# Crystals of three elements: minimum direct gaps

The table lists 16 crystals of three elements together with their minimum direct gaps, calculated with PW91 in FLEUR. The structures used here are those obtained earlier by relaxation with PBEsol. Mean atomic masses are included for reference. They are fixed by the formula and are not calculated quantities.

```
crystal  structure  minimum direct gap (eV)  mean atomic mass (u)
RbAuSe        Cmcm                     2.03                120.47
MgCdTe2        R3m                     1.35                 97.98
HfTiSe4     P2_1/m                     0.31                 90.37
K2SnBr6      Fm-3m                     1.10                 75.15
YIn2N3        Immm                     0.70                 60.09
ScIn3N4       P3m1                     0.64                 55.68
Si4GeSn       Imm2                     0.31                 50.61
Al2InP3       Imm2                     1.67                 43.62
Al2AsP         R3m                     2.23                 39.96
HfSi4C5        I-4                     2.01                 35.09
NaNbO3        Amm2                     2.98                 32.78
SiGe3O8       Immm                     2.31                 31.16
NbAlO4       P-4m2                     2.29                 30.65
ZrTi3O8       C222                     2.28                 30.23
K2GeF6       P-3m1                     6.20                 29.42
BPO4           I-4                     7.65                 17.63
```

- The 3 crystals that contain phosphorus have a mean minimum direct gap of 3.85 eV. For the remaining crystals the mean is 1.89 eV.
- A higher mean atomic mass goes, as a rule, with a smaller minimum direct gap.
- A counterexample is provided by RbAuSe and Si4GeSn. The mean atomic mass is 120.47 u for RbAuSe and 50.61 u for Si4GeSn, so that of RbAuSe is higher. The minimum direct gap is 2.03 eV for RbAuSe and 0.31 eV for Si4GeSn, so that of RbAuSe is larger.